For 8 point defects in crystals that contain zinc, the change in volume per atom and maximum gap near the Fermi level below were calculated with r2SCAN in the unnamed plane-wave code.

| crystal | crystal structure | defect | change in volume (%) | max. gap near the Fermi level (eV) |
|---|---|---|---|---|
| ZnWO4 | P2/c | Cl-doped, cell of 24 atoms | 6.83 | 2.6 |
| Cu2ZnSnSe4 | I-4 | 25% Cd | 5.91 | 0.4 |
| K2MgZnF6 | Fm-3m | 14.3% Tl | 3.83 | 3.3 |
| ZnTe | wurtzite | Ca-doped, cell of 36 atoms | 2.69 | 1.8 |
| ZnGa2SiAs4 | I-42m | Ge-doped, cell of 40 atoms | 0.89 | 1.0 |
| ZnGeP2 | I-42d | Si-doped, cell of 32 atoms | 0.43 | 1.1 |
| ZnAl2O4 | spinel | Ni-doped, cell of 56 atoms | 0.23 | 1.8 |
| ZnS | P6_3mc | C-doped, cell of 48 atoms | -1.27 | 1.3 |

The maximum gap near the Fermi level ranges from 0.4 eV for Cu2ZnSnSe4 with 25% Cd to 3.3 eV for K2MgZnF6 with 14.3% Tl. No clear link between change in volume per atom and maximum gap near the Fermi level appears in these data.